# Table of electron affinity, surface energy, mean nearest-neighbour distance and ionisation energy for films with (11-20) faces

This section reports the electron affinity, surface energy, mean nearest-neighbour distance and ionisation energy of 8 films with (11-20) faces. The values were calculated with the unnamed plane-wave code, using PBEsol.

```
crystal,crystal structure,film,electron affinity (eV),surface energy (J/m²),mean nearest-neighbour distance (Å),ionisation energy (eV)
Li2TaNbO6(11-20),R-3,10.3 Å,3.934,1.10,1.888,7.059
Y3AlN4(11-20),R-3m,8.3 Å,2.460,2.10,2.168,2.976
Zn3Hg2S5(11-20),R3m,3.9 Å,3.882,0.26,2.297,5.897
CdGeAsP(11-20),R3m,10.2 Å,4.749,0.31,2.412,4.854
NaCrS2(11-20),R-3m,8.8 Å,3.987,0.94,2.438,4.033
CaCdGeP2(11-20),P6_3mc,5.9 Å,4.629,0.73,2.481,4.677
In2S3(11-20),R-3c,13.1 Å,5.717,0.55,2.527,6.186
In3AsP2(11-20),P3m1,8.4 Å,4.003,0.61,2.540,5.125
```

When the crystals are compared in pairs, the one with the larger electron affinity usually also has the larger mean nearest-neighbour distance. A counterexample is CdGeAsP(11-20), whose electron affinity (4.749 eV) is larger than that of In3AsP2(11-20) (4.003 eV) but whose mean nearest-neighbour distance (2.412 Å) is smaller than the value for In3AsP2(11-20) (2.540 Å). Of the crystals listed, In2S3(11-20) has the largest electron affinity, 5.717 eV, and Y3AlN4(11-20) has the smallest electron affinity, 2.460 eV.